Crystals that contain aluminium: effective hole mass, formation energy and effective electron mass

Listed here are 13 crystals that contain aluminium with their effective hole mass, formation energy and effective electron mass. The values come from calculations with LDA, run in SIESTA.

```
crystal         structure  hole mass (mₑ)  formation energy (eV/atom)  electron mass (mₑ)
Al4GaSb5             Imm2            0.16                       -0.16               0.161
AlGaIn3N5             R3m            0.21                       -0.67               0.077
Al3Ga2As3P2           R3m            0.21                       -0.46               0.340
Al2Ga2In4Se5S3         Pm            0.22                       -0.64               0.122
Al5Sb2As2P            R3m            0.27                       -0.33               0.350
Zn2AlAgSe4          I-42m            0.27                       -0.56               0.103
AlGaIn2N4             R3m            0.28                       -0.77               0.095
Al5B2Sb2As5           R3m            0.30                       -0.21               0.379
Al3AgAs2Se2         P-4m2            0.32                       -0.51               0.129
ScAlInN3             P3m1            0.69                       -1.42               0.506
CaHfAl2O6          P4/mmm            0.77                       -3.46               0.529
Nb3Al2GaN8             Pm            1.30                       -1.26               0.891
NaAl2AgSe4            I-4            1.31                       -0.80               0.166
```

The formation energy ranges from -3.46 eV/atom for CaHfAl2O6 to -0.16 eV/atom for Al4GaSb5. The effective hole mass and the formation energy mostly move in opposite directions in this table. Compared with AlGaIn3N5, Al5B2Sb2As5 has a larger effective hole mass, 0.30 mₑ against 0.21 mₑ. Even so, its formation energy of -0.21 eV/atom is higher than that of AlGaIn3N5, -0.67 eV/atom. Split by whether they contain antimony, the crystals give mean formation energies of -0.23 eV/atom for the 3 that do and -1.05 eV/atom for the others.

Whether each of these crystals can actually be made is not shown by such calculations. Some of them exist only on paper.